Effective electron mass and effective hole mass of crystals of space group P4/mmm, computed values

Listed here are 8 crystals of space group P4/mmm together with their effective electron mass and effective hole mass, which were computed with revTPSS using VASP 6.6.1. The geometries were taken from an earlier relaxation with PBEsol. Unlike the other columns, the mean atomic mass is derived from the formula rather than calculated.

| crystal | mean atomic mass (u) | electron mass (mₑ) | hole mass (mₑ) |
|---|---|---|---|
| SrTiAl2O6 | 28.5 | 0.9 | 0.62 |
| LaH2F | 40.0 | 0.9 | 0.71 |
| ScH2F | 16.5 | 1.0 | 0.72 |
| SrZrAl2O6 | 32.9 | 0.6 | 0.77 |
| SrHfAl2O6 | 41.6 | 0.5 | 0.81 |
| Ba2HfTiO6 | 59.7 | 0.6 | 1.15 |
| Ba2ZrTiO6 | 51.0 | 0.6 | 1.20 |
| Mg2ZrHfO6 | 41.4 | 0.2 | 1.60 |

Of all the crystals in the table, Mg2ZrHfO6 shows the largest effective hole mass (1.60 mₑ) and SrTiAl2O6 the smallest (0.62 mₑ). There is a general tendency for the effective electron mass to be smaller in crystals whose effective hole mass is larger. Ba2ZrTiO6 and SrHfAl2O6 go against this: Ba2ZrTiO6 has the larger effective hole mass of the two (1.20 mₑ against 0.81 mₑ), yet its effective electron mass is larger (0.6 mₑ against 0.5 mₑ). The effective hole mass increases step by step along the series SrTiAl2O6 0.62 mₑ, SrZrAl2O6 0.77 mₑ, SrHfAl2O6 0.81 mₑ. The 3 crystals that contain zirconium have a mean effective hole mass of 1.19 mₑ, while the remaining ones average 0.80 mₑ.